# Maximum atomic spin moment and density of states near the Fermi level across point defects in crystals that contain lanthanum

What the table holds is the maximum atomic spin moment and density of states near the Fermi level of 12 point defects in crystals that contain lanthanum, and every value comes from a PBEsol calculation run in the unnamed code.

| crystal | crystal structure | defect | max. spin moment of an atom (μB) | DOS within 0.4 eV of the Fermi level (states/eV per atom) |
|---|---|---|---|---|
| LaFeSi | P4/nmm | La-on-Fe antisite, cell of 24 atoms | 0.6 | 0.85 |
| LaFeO3 | Pnma | N-doped, cell of 40 atoms | 2.5 | 0.52 |
| LaNdTe6 | – | Nd vacancy, sheet, cell of 31 atoms | 3.1 | 0.97 |
| LaTbCo4 | F-43m | La-on-Tb antisite, cell of 24 atoms | 5.9 | 1.96 |
| LaRu4P12 | Im-3 | Mn-doped, cell of 34 atoms | 1.6 | 0.26 |
| LaNi5 | P6/mmm | Mn-doped, cell of 36 atoms | 2.9 | 1.06 |
| La2Mn3Ir3Ge4 | P2/m | 25% In | 2.7 | 0.68 |
| KLaMoO4 | P4/nmm | Ga-doped, cell of 28 atoms | 0.5 | 0.32 |
| LaNiO3 | R-3c | Br-doped, cell of 40 atoms | 0.0 | 0.42 |
| LaMn2Ge2 | I4/mmm | As-doped, cell of 25 atoms | 2.0 | 0.66 |
| LaMnSi2 | Cmcm | La vacancy, cell of 31 atoms | 1.8 | 0.55 |
| La2Co3 | Cmce | 16.7% Fe | 1.8 | 1.09 |

- On the whole, density of states near the Fermi level and maximum atomic spin moment go up together, in the sense that crystals whose density of states near the Fermi level is higher mostly have a larger maximum atomic spin moment.
- Not every pair fits. With 0.85 states/eV per atom, the La-on-Fe antisite in LaFeSi has a higher density of states near the Fermi level than N-doped LaFeO3 (0.52 states/eV per atom), and still its maximum atomic spin moment of 0.6 μB is smaller than that of N-doped LaFeO3, 2.5 μB.
- Averaging the density of states near the Fermi level over the 3 crystals that contain oxygen gives 0.42 states/eV per atom. Over the others it gives 0.90 states/eV per atom.